### Values of bulk modulus, Young's modulus and Poisson's ratio in crystals of two elements

For 10 crystals of two elements, we calculated the bulk modulus, Young's modulus and Poisson's ratio with SevenNet-l3i5+D3(BJ), using SevenNet. The results are collected in the table below.

```
crystal	structure	bulk modulus (GPa)	Young's modulus (GPa)	Poisson's ratio
SiO2	P3_221	37.49	91	0.095
SiO2	rutile	288.29	446	0.242
SiC	zinc blende	208.25	312	0.250
SrS	rock salt	52.60	72	0.271
SnSe2	CdI2 type	29.86	39	0.283
HfO2	rutile	221.31	253	0.309
HfO2	P4_2/nmc	184.31	180	0.337
InN	zinc blende	128.56	122	0.342
ZnO	P4_2/mnm	122.74	79	0.393
HgS	P6_3mc	55.14	32	0.405
```

Broadly, where the bulk modulus is higher, the Young's modulus is higher too. One exception is given by HgS and SiO2 (P3_221): the bulk modulus is higher for HgS (55.14 GPa) than for SiO2 (P3_221) (37.49 GPa), while the Young's modulus is lower for HgS (32 GPa) than for SiO2 (P3_221) (91 GPa).